## Outward shift of the neighbours, defect formation energy, maximum shift of a host atom and density of states near the Fermi level for a set of point defects in crystals that contain sodium

Listed below are the outward shift of the neighbours, defect formation energy, maximum shift of a host atom and density of states near the Fermi level of 7 point defects in crystals that contain sodium, as calculated with r2SCAN in VASP 6.6.1.

| crystal | crystal structure | defect | mean outward shift of neighbours (Å) | defect formation energy (eV) | max. shift of a host atom (Å) | DOS within 0.4 eV of the Fermi level (states/eV per atom) |
|---|---|---|---|---|---|---|
| NaPt3B | P6/mmm | Na vacancy (14-fold site), cell of 29 atoms | -0.051 | 1.7 | 0.439 | 0.3 |
| NaAlSi | P4/nmm | Na-on-Al antisite, cell of 24 atoms | 0.149 | 1.6 | 0.168 | 0.2 |
| NaLaNi4Si2 | P-6m2 | Ni vacancy (site 2 of 2), cell of 31 atoms | 0.001 | 0.6 | 0.144 | 0.6 |
| Na3InO2 | Pmmm | O vacancy (next to 2 In and 4 Na), cell of 23 atoms | 0.098 | 1.5 | 0.113 | 0.2 |
| Na2CdPb | F-43m | Cd-on-Pb antisite, cell of 32 atoms | -0.073 | 0.3 | 0.104 | 0.2 |
| NaAu2 | cubic Laves | Na-on-Au antisite, cell of 24 atoms | 0.007 | -0.2 | 0.084 | 0.2 |
| Na2H | CdI2 type | H vacancy, cell of 26 atoms | 0.059 | 0.6 | 0.060 | 0.2 |

At the top end of the maximum shift of a host atom range stands the Na vacancy in NaPt3B with 0.439 Å. The bottom end is the H vacancy in Na2H with 0.060 Å. A larger maximum shift of a host atom usually goes with a higher defect formation energy in this table, with some exceptions. One exception is the Cd-on-Pb antisite in Na2CdPb: its maximum shift of a host atom is larger than that of the H vacancy in Na2H (0.104 Å against 0.060 Å), yet its defect formation energy is lower, at 0.3 eV against 0.6 eV. Each defect is neutral, with its energy given for atoms exchanged with the pure elements.